Below are volume per atom, density and lattice thermal conductivity at 300 K of 9 crystals of space group Immm, calculated with PET-OMAD-S using UPET. The mean atomic mass is not a computed result, it follows from the formula.

| crystal | volume per atom (Å³) | mean atomic mass (u) | density (g/cm³) | lattice thermal conductivity at 300 K (W/(m K)) |
|---|---|---|---|---|
| Cs2PtS2 | 27.884 | 105.0 | 6.3 | 2.6 |
| K2PdSe2 | 26.347 | 68.5 | 4.3 | 2.0 |
| ZrHf2TiO8 | 11.924 | 52.0 | 7.2 | 7.2 |
| Mg3Zn2O5 | 9.510 | 28.4 | 5.0 | 9.6 |
| K2PdS2 | 23.516 | 49.7 | 3.5 | 3.0 |
| Mg3Cd2O5 | 10.880 | 37.8 | 5.8 | 6.8 |
| K2PtS2 | 23.587 | 67.5 | 4.8 | 3.0 |
| ZrTiGe2O8 | 10.507 | 34.4 | 5.4 | 10.0 |
| ZrTiSi2O8 | 9.689 | 26.9 | 4.6 | 9.0 |

- Crystals with a larger volume per atom mostly have a lower lattice thermal conductivity at 300 K.
- Cs2PtS2 and K2PdSe2 go against this: Cs2PtS2 has the larger volume per atom (27.884 Å³ vs 26.347 Å³), yet its lattice thermal conductivity at 300 K is higher (2.6 W/(m K) vs 2.0 W/(m K)).
- ZrTiGe2O8 has the highest lattice thermal conductivity at 300 K (10.0 W/(m K)), K2PdSe2 the lowest (2.0 W/(m K)).